Results on elastic constant C33, Young's modulus and density for crystals of four elements

The table below lists the elastic constant C33, Young's modulus and density of 16 crystals of four elements, as calculated with PET-OMat-S in UPET.

```
crystal,structure,C33 (GPa),Young's modulus (GPa),density (g/cm³)
MgCd5Se4S2,P3m1,77,43.1,4.754
Mg2Hg4SeS5,P3m1,80,43.7,5.738
BaSrIn4Sb4,P-3m1,51,46.7,5.396
InFeBi2O6,R3,126,104.8,8.167
Lu3Mn3Ga2Si,P-6,117,114.8,8.645
Al3Ga2AsP4,R3m,156,116.0,3.253
CeFeIrP2,I-4m2,71,145.1,9.632
SrCo2SeC,I4mm,148,148.5,6.352
Al3GaFeNi3,P4mm,194,181.5,6.607
Al4CoCu2Ir,P4mm,202,183.0,7.790
MnFeCoNi5,P4/mmm,234,198.4,8.666
NbAlPb2O6,P4/mmm,259,239.6,8.260
TiMoCS,P-6m2,313,262.7,6.198
TiTaNbN3,P3m1,382,281.4,9.588
TiNbMoC2,R3m,381,292.1,7.053
ZrMoCN,P3m1,485,339.8,7.915
```

At the upper end of the range, ZrMoCN reaches an elastic constant C33 of 485 GPa. At the lower end stands BaSrIn4Sb4, with 51 GPa. A higher Young's modulus is, for the most part, accompanied by a higher elastic constant C33. CeFeIrP2 and InFeBi2O6 form an exception: the higher Young's modulus belongs to CeFeIrP2 (145.1 GPa, compared with 104.8 GPa), whereas its elastic constant C33 (71 GPa) is lower than that of InFeBi2O6 (126 GPa). Averaged over the 3 crystals that contain molybdenum, the elastic constant C33 is 393 GPa. For the remaining crystals the mean is 161 GPa.